## Data set of crystals that contain cadmium with longitudinal speed of sound, elastic constant C44, effective electron mass and elastic constant C12

The data set covers 8 crystals that contain cadmium. For each of them it gives the longitudinal speed of sound, elastic constant C44, effective electron mass and elastic constant C12, calculated with LDA using Quantum ESPRESSO.

| crystal | structure | longitudinal speed of sound (km/s) | C44 (GPa) | electron mass (mₑ) | C12 (GPa) |
|---|---|---|---|---|---|
| CdPb2S3 | P-3m1 | 3.862 | 38.0 | 0.3 | 56.1 |
| ZrCdO3 | R-3 | 5.898 | 37.3 | 0.5 | 176.0 |
| Be3CdSe3S | R3m | 5.262 | 34.5 | 0.7 | 49.0 |
| ZnCd2HgS4 | P-4m2 | 4.191 | 29.5 | 0.1 | 44.4 |
| CdF2 | fluorite | 5.118 | 26.0 | 0.4 | 88.8 |
| GaInCdTe4 | I-4 | 3.139 | 24.8 | 0.1 | 29.0 |
| BeCd2Te2Se | P3m1 | 3.470 | 15.6 | 0.1 | 42.1 |
| MgCd2Te2Se | P3m1 | 3.534 | 12.8 | 0.1 | 37.0 |

For the crystals that contain tellurium, 3 in number, the mean effective electron mass is 0.1 mₑ. The rest come to 0.4 mₑ. Sorting by effective electron mass brings out a trend: the longitudinal speed of sound is mostly higher where the effective electron mass is larger, even if not in every case. For CdPb2S3 and ZnCd2HgS4 the tendency is reversed: effective electron mass 0.3 mₑ against 0.1 mₑ, longitudinal speed of sound 3.862 km/s against 4.191 km/s, so CdPb2S3 has the larger effective electron mass but the lower longitudinal speed of sound.